**Gap between filled and empty levels and maximum atomic spin moment of point defects in crystals that contain oxygen: calculated values**

Below, 9 point defects in crystals that contain oxygen are listed together with their gap between filled and empty levels and maximum atomic spin moment, which were obtained from PBE calculations in SIESTA.

| crystal | crystal structure | defect | gap between filled and empty levels (eV) | max. spin moment of an atom (μB) |
|---|---|---|---|---|
| Na5MnO4 | Pmn2_1 | 12.5% N | 0.08 | 3.41 |
| GaBO3 | R-3c | B vacancy, cell of 39 atoms | 0.21 | 0.85 |
| SiO2 | P1 | 12.5% N | 0.99 | 0.80 |
| SnP2O7 | P-1 | As-doped, cell of 40 atoms | 1.16 | 0.78 |
| HfSnPb2O6 | Amm2 | 16.7% N | 0.00 | 0.76 |
| HfSnO4 | Cmmm | Hf vacancy, cell of 23 atoms | 0.00 | 0.69 |
| LiTaO3 | R-3 | 25% W | 0.06 | 0.64 |
| Zr3GeO8 | I-42m | Zr vacancy (8-fold site), cell of 23 atoms | 0.00 | 0.55 |
| MgZnO2 | R-3m | Zn vacancy, cell of 27 atoms | 0.00 | 0.16 |

Where the maximum atomic spin moment is larger, the gap between filled and empty levels is mostly larger too. Against the trend, a larger maximum atomic spin moment is found for Na5MnO4 with 12.5% N than for As-doped SnP2O7 (3.41 μB and 0.78 μB), whereas the gap between filled and empty levels of Na5MnO4 with 12.5% N is smaller: 0.08 eV, compared with 1.16 eV.